### How point defects in crystals that contain nickel compare: distance to the site's neighbours and change in volume per atom

The table lists 12 point defects in crystals that contain nickel. For each one it gives the distance to the site's neighbours and change in volume per atom. All values were calculated with MACE-MPA-0 in MACE 0.3.16.

\begin{tabular}{lrrrr}
\hline
crystal & crystal structure & defect & mean distance to neighbours (Å) & change in volume (\%) \\
\hline
Al2CoNi & P4/mmm & 25\% Pt & 2.5767 & 3.32 \\
NiSi & Pnma & Ga-doped, cell of 32 atoms & 2.4931 & 0.69 \\
Ni2AgSn & Heusler & Li-doped, cell of 32 atoms & 2.6948 & 0.62 \\
Hf6NiSb2 & P-62m & 16.7\% Bi & 3.0102 & 0.71 \\
CoNi2Si6 & P-3m1 & 12.5\% Cu & 2.4141 & 0.93 \\
ZnNiSn2 & P-3m1 & 25\% Ag, −2\% biaxial strain in the (0001) plane & 2.8103 & 1.49 \\
MnNi2Sn & Heusler & 12.5\% Mg & 2.6717 & 0.57 \\
NiPd & R-3m & 6.25\% Co & 2.6552 & 0.08 \\
MnFeNi4Pd2 & Pm & 12.5\% Pt & 2.6429 & 0.11 \\
NiS & NiAs type & 8.33\% Cr & 2.4659 & 0.92 \\
VNiSi & half-Heusler & Ti-doped, cell of 24 atoms & 2.3942 & 0.41 \\
NiGe & Pnma & Al-doped, cell of 32 atoms & 2.4681 & -0.36 \\
\hline
\end{tabular}

Knowing the distance to the site's neighbours of a crystal in this table tells you little about its change in volume per atom. Group the crystals by whether they contain silicon. The 3 that do have a mean distance to the site's neighbours of 2.4338 Å. The others have 2.6662 Å. At the top for distance to the site's neighbours stands Hf6NiSb2 with 16.7% Bi, with 3.0102 Å. At the bottom stands Ti-doped VNiSi, with 2.3942 Å.